This table lists the volume per atom, minimum direct gap and density of 19 crystals of space group P3m1 that contain phosphorus, which I calculated with r2SCAN+D3(BJ) in VASP. The column with the mean atomic mass comes from the formulas, not from the calculations.

\begin{tabular}{lrrrr}
\hline
crystal & mean atomic mass (u) & volume per atom (Å³) & minimum direct gap (eV) & density (g/cm³) \\
\hline
AlBP2 & 24.93 & 15.751 & 1.63 & 2.63 \\
Al2BP3 & 26.28 & 17.366 & 1.61 & 2.51 \\
Al2InBP4 & 37.94 & 19.252 & 0.24 & 3.27 \\
Al2GaP3 & 36.10 & 20.151 & 2.61 & 2.97 \\
Ga3AsP2 & 57.67 & 20.764 & 1.76 & 4.61 \\
AlSiPS & 29.53 & 21.125 & 2.32 & 2.32 \\
Ga2AsP & 61.34 & 21.173 & 1.30 & 4.81 \\
AlGePS & 40.66 & 21.781 & 2.17 & 3.10 \\
TiPBr & 52.91 & 21.787 & 1.50 & 4.03 \\
Al2InP3 & 43.62 & 21.845 & 2.51 & 3.32 \\
Ga3SbP2 & 65.48 & 22.610 & 0.17 & 4.81 \\
AlGaIn2P4 & 56.28 & 22.675 & 1.24 & 4.12 \\
Al3SbP2 & 44.11 & 22.939 & 1.21 & 3.19 \\
GaInAsP & 72.61 & 23.901 & 0.57 & 5.04 \\
AlSnPS & 52.18 & 24.251 & 1.33 & 3.57 \\
GaIn2AsP2 & 72.71 & 24.407 & 0.86 & 4.95 \\
SnPBr & 76.53 & 26.876 & 1.36 & 4.73 \\
GePbP2 & 85.44 & 27.162 & 0.64 & 5.22 \\
PTeI & 95.16 & 29.663 & 0.99 & 5.33 \\
\hline
\end{tabular}

Crystals with a larger volume per atom mostly have a higher mean atomic mass as well. Compare Al2InP3 with Ga3AsP2. With 21.845 Å³ against 20.764 Å³, Al2InP3 has a larger volume per atom, yet its mean atomic mass of 43.62 u is lower than the 57.67 u of Ga3AsP2. Al3SbP2 and Ga2AsP also go against the tendency. Al3SbP2 has the larger volume per atom (22.939 Å³ against 21.173 Å³), yet its mean atomic mass of 44.11 u is lower than that of Ga2AsP, which is 61.34 u. In the series AlSiPS 21.125 Å³, AlGePS 21.781 Å³, AlSnPS 24.251 Å³, only one element changes, moving down a group of the periodic table, and the volume per atom rises at every step.